Computed density of states near the Fermi level, surface energy and mean nearest-neighbour distance of films that contain indium

We calculated the density of states near the Fermi level, surface energy and mean nearest-neighbour distance of 9 films that contain indium with PBE in Quantum ESPRESSO 7.5. The table reports the results.

| crystal | crystal structure | film | DOS within 0.2 eV of the Fermi level (states/eV per atom) | surface energy (J/m²) | mean nearest-neighbour distance (Å) |
|---|---|---|---|---|---|
| In2B(001) | Pnnm | 5.7 Å | 0.36 | 0.6 | 2.301 |
| In2Ag(10-11) | P-3m1 | 10.7 Å | 0.42 | 0.5 | 2.886 |
| In3Ag2(10-10) | P-3m1 | 12.4 Å | 0.48 | 0.6 | 2.880 |
| In2AuSn2(001) | C2/m | 19.1 Å | 0.50 | 0.3 | 2.977 |
| In2Au(111) | antifluorite | 3.9 Å | 0.50 | 0.5 | 2.837 |
| InNi2Sb(100) | Pmn2_1 | 7.7 Å | 0.58 | 1.0 | 2.554 |
| InP(001) | rock salt | 13.8 Å | 0.58 | 0.4 | 2.729 |
| KIn4(100) | I4/mmm | 7.4 Å | 0.62 | 0.4 | 3.173 |
| In3Pd2(10-10) | P-3m1 | 4.0 Å | 0.84 | 1.0 | 2.715 |

No clear trend links the density of states near the Fermi level to the mean nearest-neighbour distance here.